**Table: mean nearest-neighbour distance, density and minimum direct gap of crystals of space group Pnnm**

Calculations with r2SCAN in the unnamed plane-wave code gave the mean nearest-neighbour distance, density and minimum direct gap listed here. The table holds 17 crystals of space group Pnnm.

| crystal | mean nearest-neighbour distance (Å) | density (g/cm³) | minimum direct gap (eV) |
|---|---|---|---|
| SrCl2 | 2.90 | 2.666 | 6.1 |
| CaCl2 | 2.74 | 2.188 | 6.0 |
| MgCl2 | 2.49 | 2.429 | 5.7 |
| Mg2C3 | 1.67 | 2.244 | 3.0 |
| GaS | 2.32 | 3.700 | 2.4 |
| InS | 2.52 | 4.907 | 2.1 |
| FeS2 | 2.22 | 4.927 | 1.7 |
| InSe | 2.65 | 5.809 | 1.7 |
| Bi2SO2 | 2.37 | 8.864 | 1.6 |
| Cs2O | 2.82 | 4.752 | 1.6 |
| FeSe2 | 2.36 | 7.195 | 1.3 |
| MgNb2S4 | 2.49 | 4.435 | 1.1 |
| RuP2 | 2.28 | 6.190 | 1.1 |
| OsAs2 | 2.46 | 11.037 | 1.1 |
| RuAs2 | 2.46 | 8.238 | 0.9 |
| FeTe2 | 2.55 | 8.126 | 0.9 |
| FeAs2 | 2.36 | 7.592 | 0.7 |

As a rule, a higher density comes with a smaller minimum direct gap. The rule is not strict. InSe and MgNb2S4 are one exception. The density of InSe is higher (5.809 g/cm³ against 4.435 g/cm³). But its minimum direct gap is larger (1.7 eV against 1.1 eV). The density ranges from 2.188 g/cm³ for CaCl2 to 11.037 g/cm³ for OsAs2.